**The band gap and ionisation energy of films with (110) faces**

The following table gives calculated band gap and ionisation energy for 8 films with (110) faces. The calculations used BLYP as implemented in SIESTA 5.4.2. The crystal structures were relaxed beforehand with PBE.

```
crystal        crystal structure                    film  band gap (eV)  ionisation energy (eV)
In2SbP(110)                    –  8 Å, Sb at the surface          0.670                     3.9
Pb6SeS5(110)                P2/m                   3.7 Å          0.689                     3.9
In2PN(110)                     –   8 Å, N at the surface          0.214                     4.5
In2AsP(110)                    –  8 Å, As at the surface          1.088                     4.6
Cs3K2Cl5(110)             P4/mmm                   8.6 Å          4.509                     4.8
InP(110)                       –   8 Å, P at the surface          1.251                     4.9
Lu2Si2O7(110)               C2/m                  16.0 Å          4.135                     6.2
SiO2(110)                 C222_1                  13.2 Å          1.500                     6.3
```

Averaged over the 4 crystals that contain indium, the ionisation energy is 4.5 eV, compared with 5.3 eV for the remaining entries. On the whole, the band gap increases with the ionisation energy, though the trend admits exceptions. One departure from the trend concerns SiO2(110) and Cs3K2Cl5(110). The ionisation energy is 6.3 eV for SiO2(110) and 4.8 eV for Cs3K2Cl5(110), while the band gap is 1.500 eV and 4.509 eV respectively, so the band gap of SiO2(110) is smaller.